Below are 10 crystals of space group P4/mmm with their degree of spin polarisation near the Fermi level and formation energy. All values were calculated with PBEsol in VASP 6.6.1.

| crystal | degree of spin polarisation (%) | formation energy (eV/atom) |
|---|---|---|
| Ce2TiAlO6 | 97.6 | -3.22 |
| KLaCo2O6 | 72.8 | -1.72 |
| Sr2VPO6 | 47.2 | -2.54 |
| SrCoPO2 | 40.4 | -0.84 |
| Mn4Al5Ni | 32.5 | -0.33 |
| Al5NiW2 | 15.1 | -0.14 |
| TaNb2VN4 | 10.2 | -1.15 |
| Co2IrMo | 9.7 | -0.12 |
| MnAl2 | 5.4 | -0.18 |
| Ti3Ag5 | 2.3 | 0.04 |

Broadly, the higher the degree of spin polarisation near the Fermi level, the lower the formation energy, though the rule is not strict. Mn4Al5Ni goes against this: its degree of spin polarisation near the Fermi level is higher than that of TaNb2VN4 (32.5 % against 10.2 %), yet its formation energy is higher (-0.33 eV/atom against -1.15 eV/atom).

Of all the crystals here, Ti3Ag5 has the highest formation energy (0.04 eV/atom) and Ce2TiAlO6 the lowest (-3.22 eV/atom). The 4 crystals that contain oxygen have a mean formation energy of -2.08 eV/atom, compared with -0.31 eV/atom for the rest.

Whether all of these crystals can be made is not something calculations like these can settle. Some of them exist only on paper.